# Computed mean nearest-neighbour distance and surface energy of films with (11-20) faces that contain arsenic

Calculations with MACE-MPA-0+D3(BJ), performed in MACE 0.3.16, yield the mean nearest-neighbour distance and surface energy of the 14 films with (11-20) faces that contain arsenic listed below.

| crystal | crystal structure | film | mean nearest-neighbour distance (Å) | surface energy (J/m²) |
|---|---|---|---|---|
| Al2GaAsP2(11-20) | P3m1 | 7.8 Å | 2.34 | 0.96 |
| Al3As2P(11-20) | P3m1 | 6.0 Å | 2.37 | 0.93 |
| AlAs(11-20) | wurtzite | 12.0 Å | 2.43 | 0.83 |
| BeSnAs2(11-20) | R3m | 8.0 Å | 2.35 | 0.80 |
| AsP(11-20) | R3m | 21.8 Å | 2.36 | 0.77 |
| Ga4InAs2P3(11-20) | R3m | 4.0 Å | 2.37 | 0.75 |
| Al3Sb2As(11-20) | P3m1 | 8.5 Å | 2.54 | 0.72 |
| In5As3P2(11-20) | R3m | 6.4 Å | 2.58 | 0.71 |
| AlInAs2(11-20) | R3m | 8.4 Å | 2.49 | 0.71 |
| In3AsP2(11-20) | P3m1 | 8.3 Å | 2.54 | 0.71 |
| In2AsP(11-20) | P3m1 | 4.3 Å | 2.53 | 0.60 |
| GaIn4As5(11-20) | R3m | 4.2 Å | 2.56 | 0.60 |
| InAs(11-20) | wurtzite | 4.4 Å | 2.60 | 0.58 |
| In2SbAs(11-20) | R3m | 4.5 Å | 2.67 | 0.52 |

The mean nearest-neighbour distance and the surface energy tend to move in opposite directions across the table. The tendency does not hold for In5As3P2(11-20) and In2AsP(11-20). With a mean nearest-neighbour distance of 2.58 Å, In5As3P2(11-20) exceeds In2AsP(11-20) (2.53 Å), but the surface energy of In5As3P2(11-20), 0.71 J/m², is higher than that of In2AsP(11-20), 0.60 J/m². The 8 crystals that contain indium have a mean surface energy of 0.65 J/m². For the remaining crystals the mean is 0.83 J/m². The surface energy ranges from 0.52 J/m² for In2SbAs(11-20) to 0.96 J/m² for Al2GaAsP2(11-20).